For 9 osmium vacancies we calculated density of states near the Fermi level and defect formation energy with PBEsol, using VASP, and collected the results in the table.

| crystal | crystal structure | defect | DOS within 0.4 eV of the Fermi level (states/eV per atom) | defect formation energy (eV) |
|---|---|---|---|---|
| Os | hcp | Os vacancy, +1.5% biaxial strain in the (0001) plane, cell of 35 atoms | 0.7 | 3.58 |
| OsB2 | Pmmn | Os vacancy, cell of 23 atoms | 0.2 | 3.33 |
| OsMo3 | Pm-3n | Os vacancy, cell of 31 atoms | 1.0 | 3.31 |
| K2OsBr6 | Fm-3m | Os vacancy, cell of 35 atoms | 0.7 | 3.07 |
| TiOs | CsCl type | Os vacancy, cell of 31 atoms | 0.3 | 2.71 |
| LaOs4As12 | Im-3 | Os vacancy, cell of 33 atoms | 0.2 | 2.55 |
| UOs2Si2 | I4/mmm | Os vacancy, cell of 29 atoms | 1.2 | 1.84 |
| TiOsP | P-62m | Os vacancy, cell of 26 atoms | 0.6 | 0.80 |
| OsO2 | rutile | Os vacancy, cell of 23 atoms | 0.6 | -1.54 |

Compare the Os vacancy in OsB2 and the Os vacancy in OsMo3. Their defect formation energies are nearly equal (3.33 eV against 3.31 eV), yet the density of states near the Fermi level of the Os vacancy in OsB2 is 0.2 states/eV per atom and that of the Os vacancy in OsMo3 is 1.0 states/eV per atom. We see no clear relation between the defect formation energy and the density of states near the Fermi level here. Defects are neutral throughout, and each energy is for atoms exchanged with the pure elements.